Calculated distance to the site's neighbours and change in volume per atom of fluorine-doped crystals

The following table gives the distance to the site's neighbours and change in volume per atom of 15 fluorine-doped crystals, as calculated with PET-OMat-S in UPET.

```
crystal      crystal structure                                                            defect  mean distance to neighbours (Å)  change in volume (%)
CdO                  rock salt                                         F-doped, cell of 32 atoms                             2.49                 1.070
Y3ScO6                    P3m1                                         F-doped, cell of 30 atoms                             2.35                 0.187
MgZnO2                    R-3m                                         F-doped, cell of 28 atoms                             2.30                 3.652
Mg2ZnO3                  P-3m1                                         F-doped, cell of 24 atoms                             2.27                 3.621
Sc2O3                    P-3m1                                         F-doped, cell of 30 atoms                             2.23                 0.201
BaSr2Ti3O9               P-3m1                                         F-doped, cell of 30 atoms                             2.22                 1.278
La4Zr3HfO14               R-3m                                         F-doped, cell of 44 atoms                             2.22                 0.316
ZnO                   wurtzite                                         F-doped, cell of 36 atoms                             2.22                 1.568
SiO2                        P1                                         F-doped, cell of 24 atoms                             2.08                 1.190
GeO2                  P4_2/mnm  F-doped, −2% biaxial strain in the (001) plane, cell of 24 atoms                             2.05                 1.272
Zn2Ni3O8                P6_3mc                                         F-doped, cell of 26 atoms                             2.05                 2.155
Cu2O                     Pn-3m                                         F-doped, cell of 24 atoms                             2.03                 2.765
GaInCu2O4                P-6m2                                         F-doped, cell of 48 atoms                             1.91                 0.838
BN                 zinc blende                                         F-doped, cell of 32 atoms                             1.83                 0.939
CaCO3                     R-3c                                         F-doped, cell of 40 atoms                             1.51                 0.126
```

Of the crystals in the table, F-doped CdO had the largest distance to the site's neighbours, at 2.49 Å, and F-doped CaCO3 the smallest, at 1.51 Å. The values in the table gave no indication that the distance to the site's neighbours depended on the change in volume per atom in a systematic way.